### Ionisation energy, band gap, electron affinity and surface energy calculated for films that contain gallium

Using VASP with PBEsol, we computed the ionisation energy, band gap, electron affinity and surface energy of 16 films that contain gallium. The results are listed in the table.

```
crystal            crystal structure    film  ionisation energy (eV)  band gap (eV)  electron affinity (eV)  surface energy (J/m²)
LiGaPb2O6(10-10)               P-31m   4.7 Å                   5.942            0.2                   5.713                  1.406
AlGaO3(110)                     C2/m  11.6 Å                   5.934            2.0                   3.966                  2.113
Al4GaSbAs4(11-20)                R3m   4.1 Å                   5.442            1.7                   3.781                  0.601
LiGaTe2(11-20)                   R3m   6.5 Å                   5.413            1.0                   4.374                  0.256
GaBN2(11-20)                     R3m   5.8 Å                   5.395            2.1                   3.316                  0.489
GaIn2N3(11-20)                  P3m1   6.8 Å                   5.369            0.8                   4.612                  1.389
AlGa4InAs2P4(010)                 Cm  17.8 Å                   5.168            0.7                   4.439                  0.824
GaIn4As3P2(11-20)                R3m   6.3 Å                   5.071            0.4                   4.654                  0.598
AlGa4As5(11-20)                  R3m   8.0 Å                   5.052            0.9                   4.126                  0.704
GaIn2As3(11-20)                 P3m1   6.3 Å                   4.968            0.3                   4.640                  0.585
Ga3In2As5(100)                    C2  13.8 Å                   4.713            0.8                   3.888                  0.816
Ga2SbAs(11-20)                   R3m  10.4 Å                   4.694            0.5                   4.152                  0.558
VGaS4(110)                      Cmcm   5.6 Å                   4.685            0.9                   3.798                  0.782
ScAlGaN3(110)                   I4mm   8.6 Å                   4.163            1.6                   2.608                  1.037
ScGaN2(010)                   Pmc2_1   5.9 Å                   3.828            1.6                   2.229                  1.724
Sr3GaN3(0001)                 P6_3/m  10.7 Å                   3.510            0.7                   2.805                  0.564
```

Of all the crystals in the table, GaBN2(11-20) had the largest band gap (2.1 eV), and LiGaPb2O6(10-10) had the smallest band gap (0.2 eV). I found that a larger electron affinity usually went together with a smaller band gap. LiGaTe2(11-20) and Sr3GaN3(0001) went against this. With 4.374 eV, LiGaTe2(11-20) had a larger electron affinity than Sr3GaN3(0001), which had 2.805 eV. Even so, the band gap of LiGaTe2(11-20), 1.0 eV, was larger than that of Sr3GaN3(0001), 0.7 eV. For the 5 crystals that contain indium, the mean band gap came to 0.6 eV, compared with 1.2 eV for all the others.